**Table of volume per atom and Young's modulus: crystals that contain oxygen**

Here you will find 11 crystals that contain oxygen together with their volume per atom and Young's modulus. Every value comes from a SevenNet-0 calculation run in SevenNet.

\begin{tabular}{lrrr}
\hline
crystal & structure & volume per atom (Å³) & Young's modulus (GPa) \\
\hline
Mg6ZnO7 & I4/mmm & 9.72 & 212.76 \\
VGaO3 & R-3 & 10.40 & 128.60 \\
Hf2SiGeO8 & P-1 & 10.66 & 271.53 \\
CaV2O6 & Fm-3m & 11.80 & 232.56 \\
LuScSi2O7 & C2 & 12.24 & 170.81 \\
LuYSi2O7 & C2 & 13.05 & 157.11 \\
CaSn2PbO6 & P4/mmm & 13.71 & 204.13 \\
ZnIn4CdO8 & F-43m & 13.90 & 114.86 \\
GeO2 & P3\_221 & 14.32 & 62.05 \\
Ba2NbSnO6 & Fm-3m & 14.98 & 149.81 \\
K2SiSnCO7 & P2\_1/m & 16.20 & 39.27 \\
\hline
\end{tabular}

On the whole, Young's modulus and volume per atom move in opposite directions here: a higher Young's modulus usually comes with a smaller volume per atom. One exception is CaSn2PbO6. Its Young's modulus is higher than that of VGaO3 (204.13 GPa against 128.60 GPa), yet its volume per atom is larger (13.71 Å³ against 10.40 Å³). The Young's modulus spans from 39.27 GPa for K2SiSnCO7 up to 271.53 GPa for Hf2SiGeO8.